## Mean nearest-neighbour distance and effective electron mass across crystals that contain copper

This memo reports mean nearest-neighbour distance and effective electron mass for 10 crystals that contain copper. All values come from r2SCAN calculations in VASP.

```
crystal        structure  mean nearest-neighbour distance (Å)  electron mass (mₑ)
Al4Cu4TeSe3S4         P1                                 2.34                 0.2
Cu4SiGeS6             P1                                 2.20                 0.2
CuBr           rock salt                                 2.68                 0.3
CsCuCl2             Cmcm                                 2.57                 0.4
YGa3Cu4O8           C2/m                                 1.90                 0.5
InCuO2          P6_3/mmc                                 1.92                 0.5
AlIn3Cu4O8          P2/m                                 1.91                 0.5
CaCu2GeTe4         I-42m                                 2.67                 0.5
ZrZnCu2Se4           I-4                                 2.45                 0.6
TiZnCu2Se4         I-42m                                 2.42                 1.2
```

Across the table, the mean nearest-neighbour distance and the effective electron mass vary without a clear connection. ZrZnCu2Se4 and TiZnCu2Se4 share almost the same mean nearest-neighbour distance (2.45 Å, 2.42 Å) and still differ clearly in effective electron mass (0.6 mₑ, 1.2 mₑ). Crystals that contain selenium, 3 in all, average 0.7 mₑ in effective electron mass, against 0.4 mₑ for the remainder.